### Calculated band gaps for crystals that contain aluminium

Here are 12 crystals that contain aluminium with their band gaps. These values come from LDA calculations run in Quantum ESPRESSO 7.5. The crystal structures were relaxed beforehand with PBE, not with the method used for these values. Keep in mind that the mean atomic mass comes from the formula, not from the calculations.

| crystal | structure | mean atomic mass (u) | band gap (eV) |
|---|---|---|---|
| AlNO4 | P3_221 | 17 | 5.228 |
| YSc4Al4InN10 | P-1 | 32 | 0.920 |
| AlGaS3 | R3c | 39 | 1.242 |
| Y2AlN3 | P-3m1 | 41 | 0.411 |
| AlIn2N3 | Cmc2_1 | 50 | 0.481 |
| Al2Mo | Cmmm | 50 | 0.000 |
| Ta3Al4C6 | R-3m | 56 | 0.000 |
| NbAlPb2O6 | P4/mmm | 63 | 0.907 |
| AlGa2As3 | Imm2 | 65 | 0.451 |
| LaAl2Ge2 | P-3m1 | 68 | 0.000 |
| AlMo4Se8 | F-43m | 80 | 0.000 |
| Al2PtIr | P4/mmm | 110 | 0.000 |

Splitting the table helps here: 4 crystals contain nitrogen, with a mean band gap of 1.760 eV, while the others average 0.325 eV. Looking down the columns, crystals with a higher mean atomic mass usually show a smaller band gap.

AlGa2As3 and Al2Mo go against the trend. The mean atomic mass is higher for AlGa2As3 (65 u versus 50 u), but the band gap of AlGa2As3 (0.451 eV) is larger than that of Al2Mo (0.000 eV). A further case is NbAlPb2O6 against Y2AlN3. With 63 u against 41 u, NbAlPb2O6 has the higher mean atomic mass, but its band gap is larger: 0.907 eV against 0.411 eV.